**Table of work function, surface energy, mean nearest-neighbour distance and band gap for films with (11-20) faces**

I ran PBEsol calculations in VASP 6.6.1 for 9 films with (11-20) faces, and the table collects the resulting work function, surface energy, mean nearest-neighbour distance and band gap.

```
crystal          crystal structure   film  work function (eV)  surface energy (J/m²)  mean nearest-neighbour distance (Å)  band gap (eV)
SiC(11-20)               NiAs type  8.6 Å                 5.4                    2.9                                1.924           0.00
HfNbCN(11-20)                 P3m1  4.6 Å                 3.9                    3.3                                2.058           0.00
TiNbAlC(11-20)               P-3m1  4.6 Å                 3.8                    2.8                                2.228           0.00
CoPtSi4(11-20)                R-3m  3.9 Å                 4.8                    1.6                                2.314           0.00
Ni(11-20)                      hcp  7.3 Å                 4.6                    2.6                                2.355           0.00
TiAl2Co(11-20)                 R3m  5.7 Å                 3.9                    1.5                                2.386           0.00
TiAl3Cu(11-20)                P3m1  4.2 Å                 4.2                    1.4                                2.553           0.00
AgPd2Sn2(11-20)               P3m1  8.9 Å                 4.6                    1.0                                2.679           0.00
In3TeSeS(11-20)               P3m1  8.3 Å                 4.3                    0.3                                2.736           0.00
```

Crystals with a higher surface energy tend to have a smaller mean nearest-neighbour distance, though this is a tendency rather than a strict rule. An example that does not fit is HfNbCN(11-20) against SiC(11-20): 3.3 J/m² against 2.9 J/m² in surface energy, but 2.058 Å against 1.924 Å in mean nearest-neighbour distance, so the mean nearest-neighbour distance of HfNbCN(11-20) is larger.